## Table of transverse speed of sound, bulk modulus, density and mean nearest-neighbour distance for crystals that contain indium

Listed below are 7 crystals that contain indium with their transverse speed of sound, bulk modulus, density and mean nearest-neighbour distance, all calculated with SevenNet-0 using SevenNet 0.13.0.

| crystal | transverse speed of sound (km/s) | bulk modulus (GPa) | density (g/cm³) | mean nearest-neighbour distance (Å) |
|---|---|---|---|---|
| Mg6InSn (P4/mmm) | 1.42 | 38 | 3.456 | 3.1714 |
| Sc2GaInO6 (R32) | 3.43 | 171 | 5.195 | 2.0599 |
| Sc9In2SnB3 (P-3m1) | 1.91 | 72 | 4.216 | 2.5311 |
| Al3In3Sb2As3P (P31m) | 2.06 | 53 | 4.564 | 2.5358 |
| AlGa3In2As6 (P3m1) | 2.04 | 50 | 4.937 | 2.5240 |
| Ba3SrIn4O10 (P1) | 2.55 | 93 | 5.950 | 2.2304 |
| GaIn3P4 (P-43m) | 2.48 | 59 | 4.475 | 2.4780 |

Among these crystals, the transverse speed of sound is highest for Sc2GaInO6 (3.43 km/s) and lowest for Mg6InSn (1.42 km/s). The transverse speed of sound tends to fall as the mean nearest-neighbour distance rises across the table. An exception appears when Al3In3Sb2As3P is compared with Sc9In2SnB3. With a mean nearest-neighbour distance of 2.5358 Å against 2.5311 Å, Al3In3Sb2As3P has the larger mean nearest-neighbour distance, while its transverse speed of sound (2.06 km/s) is higher than that of Sc9In2SnB3 (1.91 km/s). Averaged over the 3 crystals that contain gallium, the transverse speed of sound is 2.65 km/s. The remaining crystals average 1.98 km/s.